# Table of mean nearest-neighbour distance and density for crystals that contain thorium

The table contains 11 crystals that contain thorium. For each crystal it shows the mean nearest-neighbour distance and density, calculated with MACE-MPA-0 in MACE.

```
crystal            mean nearest-neighbour distance (Å)  density (g/cm³)
ThPb (R-3m)                                       3.47            12.05
ThAlIr (P-62m)                                    2.81            12.02
Th2ZnN3 (Immm)                                    2.21            10.61
ThB2C (R-3m)                                      1.79             8.80
ThCr2Ge2 (I4/mmm)                                 2.62             8.71
ThGa2C (R-3m)                                     2.12             8.41
ThLaZn4 (Pmma)                                    2.84             7.92
ThB6 (Pm-3m)                                      1.82             7.13
ThLi2N2 (P-3)                                     2.13             6.95
ThAl2C (R-3m)                                     2.12             6.53
ThAl3 (P6_3/mmc)                                  2.85             6.18
```

Knowing the mean nearest-neighbour distance of a crystal in this table does not tell us much about its density. For ThAlIr and ThLaZn4, the mean nearest-neighbour distance is 2.81 Å and 2.84 Å, respectively, which is nearly the same. The density is 12.02 g/cm³ and 7.92 g/cm³, which is clearly different. ThPb has the largest mean nearest-neighbour distance, 3.47 Å. ThB2C has the smallest, 1.79 Å.